### Films that contain tin: band gap and electron affinity

For 6 films that contain tin we calculated the band gap and electron affinity with WC, using SIESTA 5.4.2. The results are collected in the table below. Prior to these calculations, all structures were relaxed with r2SCAN.

```
crystal,crystal structure,film,band gap (eV),electron affinity (eV)
Ge3Sn(11-20),P3m1,"8.3 Å, H-capped",1.23,3.320
Mg2SnS3(10-10),P-3m1,13.1 Å,1.19,2.981
SnPb2Te2Se(11-20),P-3m1,8.9 Å,0.77,3.739
GeSn4Te4Se(11-20),R3m,8.7 Å,0.74,3.934
Sn2Te5(010),C2/m,8.6 Å,0.68,4.030
ZnSnAsP(010),Cc,8.1 Å,0.65,4.346
```

- ZnSnAsP(010) shows the largest electron affinity (4.346 eV) and Mg2SnS3(10-10) the smallest (2.981 eV).
- The band gap broadly decreases as the electron affinity increases across the table.
- The comparison of Ge3Sn(11-20) with Mg2SnS3(10-10) runs counter to this trend. Although Ge3Sn(11-20) has the larger electron affinity of the two (3.320 eV against 2.981 eV), its band gap is larger (1.23 eV against 1.19 eV).